**The lattice parameter c and c-axis product of resistivity and mean free path of crystals of the WC type**

Each row of the table is one of 12 crystals of the WC type. The columns give the lattice parameter c and c-axis product of resistivity and mean free path from PBE calculations. VASP was used for all of them.

```
crystal  c (Å)  c-axis product of resistivity and mean free path (×10⁻¹⁶ Ω m²)
TiAl     4.645                                                          11.932
AlAg     4.441                                                          11.857
RuRe     4.366                                                           5.094
LiRh     4.354                                                         581.850
IrRu     4.354                                                           4.843
CoPd     4.267                                                           8.039
NiCu     4.167                                                          11.005
LiPd     4.158                                                          34.310
AlCu     4.084                                                          12.185
AlCo     3.790                                                           5.007
NbP      3.337                                                          32.892
MoN      2.852                                                           4.650
```

The c-axis product of resistivity and mean free path and the lattice parameter c show no clear relation in this table. TiAl has the largest lattice parameter c here, 4.645 Å. MoN has the smallest, 2.852 Å.